Table of mean nearest-neighbour distance and effective hole mass for crystals that contain iridium

Below are the mean nearest-neighbour distance and effective hole mass of 11 crystals that contain iridium. All values were calculated with r2SCAN, using VASP.

| crystal | mean nearest-neighbour distance (Å) | hole mass (mₑ) |
|---|---|---|
| ZrIrSb (half-Heusler) | 2.74 | 0.339 |
| ZrMnIrGe (F-43m) | 2.68 | 0.312 |
| Hf4CoIr3Sb4 (P-43m) | 2.66 | 0.331 |
| TiMnIrGe (F-43m) | 2.59 | 0.341 |
| TiIrAs (half-Heusler) | 2.56 | 0.401 |
| Ti4Co3IrSb4 (P-43m) | 2.56 | 0.664 |
| NaIrS2 (P-3m1) | 2.52 | 0.910 |
| AuIrSe2 (R-3m) | 2.44 | 0.669 |
| AuIrS2 (R-3m) | 2.32 | 0.597 |
| Hf2TaIrO8 (Cmm2) | 2.02 | 1.845 |
| IrHS2 (R3m) | 1.84 | 0.956 |

Crystals with a larger mean nearest-neighbour distance mostly have a smaller effective hole mass. NaIrS2 and AuIrS2 run against this tendency. NaIrS2 has the larger mean nearest-neighbour distance, 2.52 Å against 2.32 Å, but its effective hole mass, 0.910 mₑ, is larger than the 0.597 mₑ of AuIrS2. In the table, Hf2TaIrO8 has the largest effective hole mass, at 1.845 mₑ, and ZrMnIrGe has the smallest effective hole mass, at 0.312 mₑ.